Arsenic-doped crystals that contain tellurium: change in volume per atom and distance to the site's neighbours

I calculated the change in volume per atom and distance to the site's neighbours of 17 arsenic-doped crystals that contain tellurium with r2SCAN+rVV10, using the unnamed plane-wave code, and collected the results in the following table.

| crystal | crystal structure | defect | change in volume (%) | mean distance to neighbours (Å) |
|---|---|---|---|---|
| SbTe | P-3m1 | As-doped, cell of 48 atoms | -0.592 | 3.002 |
| WMo3Te7Se | P3m1 | As-doped, cell of 48 atoms | -0.717 | 2.528 |
| GeTe | R3m | As-doped, cell of 32 atoms | -1.781 | 2.851 |
| In4CuAg3Te8 | P-4 | As-doped, cell of 32 atoms | -1.636 | 2.524 |
| WMoTeSe3 | Cm | As-doped, cell of 24 atoms | -0.828 | 2.506 |
| WMo2Te4Se2 | P-6m2 | As-doped, cell of 36 atoms | -0.829 | 2.536 |
| WMoTe4 | P-6m2 | As-doped, cell of 24 atoms | -2.051 | 2.521 |
| Ti2Te2C | I4/mmm | As-doped, cell of 25 atoms | -1.038 | 2.575 |
| Mo4Te4Se3S | P3m1 | As-doped, cell of 36 atoms | -1.388 | 2.541 |
| Ga2TeS2 | I4_1md | As-doped, cell of 30 atoms | -0.739 | 2.439 |
| Sn3Te4 | R-3m | As-doped, cell of 28 atoms | -0.792 | 2.988 |
| Mo2Te3S | P3m1 | As-doped, cell of 24 atoms | -1.542 | 2.585 |
| W2Mo2Te5Se2S | Cm | As-doped, cell of 24 atoms | -1.414 | 2.533 |
| W3MoTe4Se4 | Pm | As-doped, cell of 24 atoms | -3.891 | 2.607 |
| ScInTe3 | Cmc2_1 | As-doped, cell of 30 atoms | -1.658 | 2.623 |
| Ge4SnTe4Se | R3m | As-doped, cell of 30 atoms | -2.894 | 2.581 |
| W4Te7Se | Cm | As-doped, cell of 24 atoms | -1.668 | 2.540 |

The change in volume per atom and the distance to the site's neighbours did not appear to be related in any clear way. As-doped SbTe had the largest change in volume per atom of all the crystals, -0.592 %, whereas the change in volume per atom of As-doped W3MoTe4Se4 was the smallest, -3.891 %.